Using VASP 6.6.1 and r2SCAN, I worked out the elastic constant C44, mean nearest-neighbour distance and elastic constant C11 of 10 crystals of two elements. The results are gathered in the table.

```
crystal,structure,C44 (GPa),mean nearest-neighbour distance (Å),C11 (GPa)
TaC,zinc blende,97,2.09,350
Nb3Pt,Pm-3n,66,2.66,399
MgS,P6_3mc,19,2.45,92
NiP2,Pa-3,89,2.20,380
Si2Ge,I-4m2,81,2.38,185
YO,rock salt,66,2.40,340
Si2Pb,P3m1,35,2.52,112
InPb,CsCl type,10,3.35,35
AlNi,R-3m,70,2.48,254
AlPt,P2_13,81,2.60,325
```

The largest mean nearest-neighbour distance in the table belongs to InPb, at 3.35 Å, and the smallest to TaC, at 2.09 Å. The elastic constant C44 and the mean nearest-neighbour distance largely move against each other: the higher the one, the smaller the other, as a rule. The tendency does not hold for AlPt compared with MgS. Although the elastic constant C44 of AlPt is higher (81 GPa against 19 GPa), its mean nearest-neighbour distance, 2.60 Å, is larger than the 2.45 Å of MgS.